### Table of density, Fermi velocity and lattice parameter a: crystals of space group P-3m1 that contain niobium

The table below lists the density, Fermi velocity and lattice parameter a of 7 crystals of space group P-3m1 that contain niobium, all calculated with PBEsol in Quantum ESPRESSO.

| crystal | density (g/cm³) | mean Fermi velocity (×10⁵ m/s) | a (Å) |
|---|---|---|---|
| NbW2 | 15.7 | 8.043 | 4.510 |
| NbMo2 | 9.9 | 7.582 | 4.470 |
| HfNbC2 | 10.0 | 5.305 | 3.178 |
| NbMoAs2 | 8.6 | 4.235 | 3.327 |
| Ta2Nb | 14.3 | 3.915 | 4.638 |
| NbMnP2 | 6.3 | 3.250 | 3.263 |
| NbMnAs2 | 7.8 | 3.046 | 3.421 |

On the whole, density and Fermi velocity rise together here: a higher density usually comes with a higher Fermi velocity. The trend does not hold for Ta2Nb and NbMo2. Ta2Nb has a higher density than NbMo2 (14.3 g/cm³ and 9.9 g/cm³). Its Fermi velocity of 3.915 ×10⁵ m/s is still lower than the 7.582 ×10⁵ m/s of NbMo2. At the upper end of the Fermi velocity range is NbW2, with 8.043 ×10⁵ m/s. At the lower end is NbMnAs2, with 3.046 ×10⁵ m/s.